**Computed values of maximum shift of a host atom, outward shift of the neighbours and defect formation energy in point defects in crystals that contain gallium**

Below are maximum shift of a host atom, outward shift of the neighbours and defect formation energy for 18 point defects in crystals that contain gallium. Every value is a calculated result. The calculations used MACE-MPA-0 and were run in MACE.

<table>
<tr><th>crystal</th><th>crystal structure</th><th>defect</th><th>max. shift of a host atom (Å)</th><th>mean outward shift of neighbours (Å)</th><th>defect formation energy (eV)</th></tr>
<tr><td>Ga4AsP3</td><td>P-43m</td><td>Ga vacancy, cell of 31 atoms</td><td>0.36</td><td>-0.180</td><td>2.6</td></tr>
<tr><td>Ga3In2As5</td><td>R3m</td><td>As vacancy (site 2 of 5), cell of 39 atoms</td><td>0.52</td><td>-0.484</td><td>1.6</td></tr>
<tr><td>Ga5In2As7</td><td>Cm</td><td>Ga vacancy (site 3 of 5), cell of 27 atoms</td><td>0.27</td><td>-0.242</td><td>2.2</td></tr>
<tr><td>Al2Ga3InN6</td><td>Cm</td><td>Al-on-Ga antisite (site 1 of 3), cell of 24 atoms</td><td>0.06</td><td>-0.049</td><td>-1.7</td></tr>
<tr><td>AlGa2As2P</td><td>I-4m2</td><td>As-on-Al antisite, cell of 30 atoms</td><td>0.06</td><td>0.057</td><td>1.9</td></tr>
<tr><td>Al3GaP4</td><td>P-43m</td><td>Al-on-P antisite, cell of 32 atoms</td><td>0.12</td><td>0.113</td><td>2.8</td></tr>
<tr><td>SrGa2NiPt</td><td>P4/nmm</td><td>Ni-on-Ga antisite (4-fold site), cell of 30 atoms</td><td>0.10</td><td>-0.005</td><td>1.1</td></tr>
<tr><td>Zn3Ga2Se6</td><td>R3</td><td>Ga vacancy (site 1 of 2), cell of 43 atoms</td><td>0.17</td><td>-0.116</td><td>3.6</td></tr>
<tr><td>AlGaO3</td><td>R3c</td><td>O vacancy, cell of 39 atoms</td><td>0.50</td><td>-0.038</td><td>5.9</td></tr>
<tr><td>AgGaS2</td><td>I-42d</td><td>Ag vacancy, cell of 31 atoms</td><td>0.13</td><td>-0.115</td><td>0.7</td></tr>
<tr><td>Ga2InAs3</td><td>Cm</td><td>In vacancy, +0.8% biaxial strain in the (10-10) plane, cell of 23 atoms</td><td>0.44</td><td>-0.381</td><td>1.8</td></tr>
<tr><td>Ga2SbP</td><td>R3m</td><td>Ga vacancy (next to 1 P and 3 Sb), cell of 31 atoms</td><td>0.40</td><td>-0.351</td><td>1.3</td></tr>
<tr><td>ScGaIn2O6</td><td>R3</td><td>In-on-Sc antisite, cell of 40 atoms</td><td>0.07</td><td>0.051</td><td>4.8</td></tr>
<tr><td>LiGaTe2</td><td>P-4m2</td><td>Te vacancy, cell of 31 atoms</td><td>0.60</td><td>-0.245</td><td>2.3</td></tr>
<tr><td>Al4GaAs5</td><td>R3m</td><td>As vacancy (site 2 of 5), cell of 29 atoms</td><td>0.59</td><td>-0.368</td><td>3.2</td></tr>
<tr><td>YGa3</td><td>P6_3/mmc</td><td>Ga vacancy, cell of 23 atoms</td><td>0.07</td><td>-0.030</td><td>1.0</td></tr>
<tr><td>GaAlAs2</td><td>R3m</td><td>Ga-on-As antisite (next to 1 Al and 3 Ga), cell of 64 atoms</td><td>0.02</td><td>0.015</td><td>1.5</td></tr>
<tr><td>Ga2AsN</td><td>P3m1</td><td>Ga-on-As antisite, cell of 36 atoms</td><td>0.16</td><td>-0.036</td><td>0.8</td></tr>
</table>

The largest maximum shift of a host atom in the table is that of the Te vacancy in LiGaTe2, 0.60 Å. The smallest is that of the Ga-on-As antisite in GaAlAs2, 0.02 Å. As a rule, the outward shift of the neighbours is smaller in crystals whose maximum shift of a host atom is larger. Compare the Al-on-P antisite in Al3GaP4 with the Al-on-Ga antisite in Al2Ga3InN6. The maximum shift of a host atom is 0.12 Å for the Al-on-P antisite in Al3GaP4 and 0.06 Å for the Al-on-Ga antisite in Al2Ga3InN6, so it is larger for the Al-on-P antisite in Al3GaP4. The outward shift of the neighbours is 0.113 Å for the Al-on-P antisite in Al3GaP4 and -0.049 Å for the Al-on-Ga antisite in Al2Ga3InN6, which is larger for the Al-on-P antisite in Al3GaP4. The defects are neutral. Their energies refer to atoms exchanged with the pure elements.